Point defects in crystals that contain indium: calculated defect formation energy, outward shift of the neighbours and maximum shift of a host atom

Here are the defect formation energy, outward shift of the neighbours and maximum shift of a host atom I got for 10 point defects in crystals that contain indium. All values were calculated in VASP with PBEsol.

```
crystal,crystal structure,defect,defect formation energy (eV),mean outward shift of neighbours (Å),max. shift of a host atom (Å)
InAlN2,P3m1,"N vacancy (next to 1 Al and 3 In), cell of 35 atoms",1.922,-0.071,0.235
AlGa2InP4,Cm,"Ga vacancy (site 1 of 2), cell of 31 atoms",3.989,-0.193,0.685
Sc3GaIn4N8,P3m1,"N vacancy (site 7 of 8), cell of 47 atoms",4.279,0.084,0.185
Sc2AlInN4,Pmm2,"In vacancy, −1.6% biaxial strain in the (001) plane, cell of 31 atoms",4.357,0.030,0.101
AlInSbP,R3m,"P vacancy, cell of 27 atoms",2.652,-0.319,0.703
AlGa3In4N8,P3m1,"In-on-Ga antisite (site 3 of 3), cell of 48 atoms",0.929,0.158,0.161
ScGaIn2O6,R3,"In-on-Ga antisite, cell of 40 atoms",0.877,0.120,0.162
AlIn5N6,P3m1,"Al-on-In antisite (site 5 of 5), cell of 36 atoms",-2.793,-0.207,0.226
Ga3InAs2P2,Pmm2,"Ga vacancy (next to 2 As and 2 P), +1% biaxial strain in the (001) plane, cell of 31 atoms",3.697,-0.177,0.239
GaIn5P6,P-4m2,"Ga-on-In antisite (site 1 of 3), cell of 24 atoms",-0.291,-0.139,0.146
```

- There was a general tendency for a larger outward shift of the neighbours to go with a smaller maximum shift of a host atom.
- This did not hold for the N vacancy in Sc3GaIn4N8 compared with the Ga-on-In antisite in GaIn5P6. With a larger outward shift of the neighbours of 0.084 Å against -0.139 Å, the N vacancy in Sc3GaIn4N8 still had a larger maximum shift of a host atom, 0.185 Å against 0.146 Å.
- I found a further exception in the In-on-Ga antisite in AlGa3In4N8 compared with the In vacancy in Sc2AlInN4. The outward shift of the neighbours of the In-on-Ga antisite in AlGa3In4N8 was larger (0.158 Å vs. 0.030 Å), but the maximum shift of a host atom of the In-on-Ga antisite in AlGa3In4N8 was larger (0.161 Å vs. 0.101 Å).
- I split the table into the 4 crystals that contain phosphorus and the remainder. The mean outward shift of the neighbours was -0.207 Å for the first group and 0.019 Å for the second.
- The smallest outward shift of the neighbours belonged to the P vacancy in AlInSbP (-0.319 Å) and the largest outward shift of the neighbours to the In-on-Ga antisite in AlGa3In4N8 (0.158 Å).

For the defect energies, the defects were neutral and atoms were exchanged with the pure elements.